Below are the maximum atomic spin moment and gap between filled and empty levels of 11 antimony-doped crystals, all computed with PBE+D3(BJ) using VASP 6.6.1.

| crystal | crystal structure | defect | max. spin moment of an atom (μB) | gap between filled and empty levels (eV) |
|---|---|---|---|---|
| BeBr2 | Ibam | Sb-doped, cell of 30 atoms | 0.33 | 0.9 |
| SiS2 | Ibam | Sb-doped, cell of 36 atoms | 0.30 | 0.7 |
| NbSeSBr2 | C2/m | Sb-doped, cell of 30 atoms | 0.32 | 0.2 |
| La4Te3S3 | R3m | Sb-doped, cell of 30 atoms | 0.25 | 0.1 |
| Mo2Se3S | P3m1 | Sb-doped, cell of 24 atoms | 0.22 | 0.0 |
| WMoSe3S | P3m1 | Sb-doped, cell of 24 atoms | 0.23 | 0.0 |
| WMoSe4 | P-6m2 | Sb-doped, +2.4% biaxial strain in the (0001) plane, cell of 24 atoms | 0.23 | 0.0 |
| WMo3S8 | P-6m2 | Sb-doped, cell of 48 atoms | 0.20 | 0.0 |
| WSe2 | P6_3/mmc | Sb-doped, cell of 24 atoms | 0.20 | 0.0 |
| WMoSeS3 | P3m1 | Sb-doped, cell of 24 atoms | 0.21 | 0.0 |
| MoSe2 | P6_3/mmc | Sb-doped, +3% biaxial strain in the (0001) plane, cell of 24 atoms | 0.24 | 0.0 |

The maximum atomic spin moment averages 0.21 μB among the 5 crystals that contain tungsten and 0.28 μB among the rest. In most cases, a crystal with a larger maximum atomic spin moment also has a larger gap between filled and empty levels. Compare Sb-doped NbSeSBr2 and Sb-doped SiS2: the maximum atomic spin moment of Sb-doped NbSeSBr2 is larger (0.32 μB against 0.30 μB), but its gap between filled and empty levels is smaller (0.2 eV against 0.7 eV).